For 14 point defects in crystals that contain copper, the change in volume per atom, density of states near the Fermi level and distance to the site's neighbours were calculated with r2SCAN, using the unnamed code, and are collected in the table.

<table>
<tr><th>crystal</th><th>crystal structure</th><th>defect</th><th>change in volume (%)</th><th>DOS within 0.4 eV of the Fermi level (states/eV per atom)</th><th>mean distance to neighbours (Å)</th></tr>
<tr><td>GaCuS2</td><td>Cm</td><td>25% Mg, −1% biaxial strain in the (10-10) plane</td><td>4.6</td><td>0.2</td><td>2.43</td></tr>
<tr><td>In5CuSe8</td><td>F-43m</td><td>Co-doped, cell of 28 atoms</td><td>−3.4</td><td>0.2</td><td>2.48</td></tr>
<tr><td>AlCu</td><td>C2/m</td><td>10% Sn</td><td>3.3</td><td>0.2</td><td>2.79</td></tr>
<tr><td>Cu2GeSe3</td><td>Imm2</td><td>Ga-doped, cell of 30 atoms</td><td>−0.4</td><td>0.2</td><td>2.44</td></tr>
<tr><td>ZnCu</td><td>R-3m</td><td>Ga-doped, cell of 32 atoms</td><td>0.4</td><td>0.3</td><td>2.62</td></tr>
<tr><td>AlCu3</td><td>P2_1/m</td><td>25% Zn</td><td>−0.6</td><td>0.3</td><td>2.61</td></tr>
<tr><td>Cu3Ge</td><td>P6_3/mmc</td><td>Ag-doped, cell of 24 atoms</td><td>2.4</td><td>0.3</td><td>2.68</td></tr>
<tr><td>LaCu2Ge2</td><td>I4/mmm</td><td>10% Si</td><td>−0.6</td><td>0.3</td><td>2.40</td></tr>
<tr><td>Cu3Ag3Sn2</td><td>Pmm2</td><td>8.33% Cd, −0.75% biaxial strain in the (100) plane</td><td>0.7</td><td>0.3</td><td>2.89</td></tr>
<tr><td>Al4Cu15</td><td>P4/mmm</td><td>6.67% Li</td><td>0.6</td><td>0.3</td><td>2.60</td></tr>
<tr><td>Cu3AuSn4</td><td>P-3m1</td><td>25% Ge</td><td>−4.1</td><td>0.3</td><td>2.70</td></tr>
<tr><td>NiCuAgSn</td><td>Pm</td><td>25% In</td><td>3.8</td><td>0.4</td><td>2.89</td></tr>
<tr><td>Cu</td><td>fcc</td><td>Ta-doped, cell of 27 atoms</td><td>2.8</td><td>0.4</td><td>2.59</td></tr>
<tr><td>LuCu5</td><td>F-43m</td><td>Fe-doped, cell of 24 atoms</td><td>0.5</td><td>0.6</td><td>2.89</td></tr>
</table>

The change in volume per atom is largest for GaCuS2 with 25% Mg and smallest for Cu3AuSn4 with 25% Ge, with values of 4.6 % and −4.1 % respectively. No clear relation between the distance to the site's neighbours and the change in volume per atom is seen in this table. For GaCuS2 with 25% Mg and Ga-doped Cu2GeSe3, the values of distance to the site's neighbours lie close together (2.43 Å, 2.44 Å), whereas those of change in volume per atom do not (4.6 %, −0.4 %).